## Computed longitudinal speed of sound and density of crystals that contain nitrogen

Listed below are 11 crystals that contain nitrogen together with their longitudinal speed of sound and density. These quantities were computed with PET-MAD-S 1.6, and the calculations were run in UPET.

\begin{tabular}{lrrr}
\hline
crystal & structure & longitudinal speed of sound (km/s) & density (g/cm³) \\
\hline
B3P2N & P3m1 & 11.42 & 3.06 \\
Si4CN3 & Cmmm & 9.71 & 3.85 \\
Sc5InN6 & Cm & 7.51 & 4.33 \\
Sc6Al3InN10 & Pm & 9.33 & 4.78 \\
ScAl2GaN4 & P4mm & 9.62 & 4.97 \\
GaN & wurtzite & 7.40 & 6.11 \\
CuSbN2 & I-42d & 5.39 & 6.70 \\
ZrHfN2 & R3m & 5.69 & 8.23 \\
ZrHf3NbC3N2 & Imm2 & 6.39 & 10.80 \\
HfNbN2 & Ama2 & 6.51 & 11.22 \\
HfWN & Cm & 5.21 & 15.53 \\
\hline
\end{tabular}

The longitudinal speed of sound ranges from 5.21 km/s for HfWN to 11.42 km/s for B3P2N. As a rule, though with some deviations, the crystals whose density is higher are those whose longitudinal speed of sound is lower.

HfNbN2 and CuSbN2 do not follow the tendency. The density is 11.22 g/cm³ for HfNbN2 and 6.70 g/cm³ for CuSbN2, so higher for HfNbN2, while the longitudinal speed of sound of HfNbN2 (6.51 km/s) is higher than that of CuSbN2 (5.39 km/s). In the comparison of ScAl2GaN4 with Sc5InN6, the expected relation is again not observed: ScAl2GaN4 shows the higher density (4.97 g/cm³ versus 4.33 g/cm³), and yet its longitudinal speed of sound of 9.62 km/s is higher than the value of 7.51 km/s for Sc5InN6.